**Crystals that contain nitrogen: bulk modulus, maximum zone-centre phonon frequency without LO shift, Young's modulus and elastic constant C13**

For 17 crystals that contain nitrogen, the table gives bulk modulus, maximum zone-centre phonon frequency without LO shift, Young's modulus and elastic constant C13 as calculated with PET-MAD-S 1.6 in UPET.

```
crystal           bulk modulus (GPa)  max. phonon at Γ, no LO shift (cm⁻¹)  Young's modulus (GPa)  C13 (GPa)
GaIn4As3N2 (R3m)                76.9                                   579                   87.7         46
CaCuN (P6_3/mmc)               111.7                                   288                  132.6         61
HfTiN2 (P-6m2)                 234.2                                   682                  447.2         76
Y3Sc2InN6 (P3m1)               165.3                                   605                  277.9         78
ZrHfN2 (P4mm)                  217.7                                   506                  332.4         81
Lu2InN3 (P-3m1)                175.4                                   583                  274.9         85
InAlN2 (R3m)                   169.2                                   732                  213.3         87
TaNb2CN2 (P-6m2)               266.5                                   725                  473.7         91
YGa2InN4 (P3m1)                143.2                                   681                  102.4         95
ScInN2 (P-3m1)                 195.4                                   632                  312.7         95
Zr6CN3 (R3)                    172.4                                   566                  283.1        100
YInN2 (R-3m)                   185.0                                   570                  220.4        106
Nb2WCN2 (P3m1)                 278.9                                   687                  484.7        121
Mg2SiSnN4 (I-4)                150.5                                   785                  216.9        125
Ni2NF (P-4m2)                  152.7                                   844                  127.2        130
HfTiVN3 (P3m1)                 243.3                                   589                  360.9        166
TaVN2 (P3m1)                   243.2                                   633                  134.7        208
```

Of the crystals in the table, Nb2WCN2 has the highest Young's modulus, 484.7 GPa, and GaIn4As3N2 the lowest Young's modulus, 87.7 GPa. In most cases, the Young's modulus is higher where the bulk modulus is higher. Against the trend, the Young's modulus of TaVN2 (134.7 GPa) is lower than that of Zr6CN3 (283.1 GPa), even though the bulk modulus of TaVN2 is higher, 243.2 GPa against 172.4 GPa. A clear contrast appears between HfTiVN3 and TaVN2: nearly equal in bulk modulus (243.3 GPa, 243.2 GPa), they differ in Young's modulus (360.9 GPa, 134.7 GPa).

Calculations of this kind do not show whether all of these crystals can be made, and some of them exist only on paper.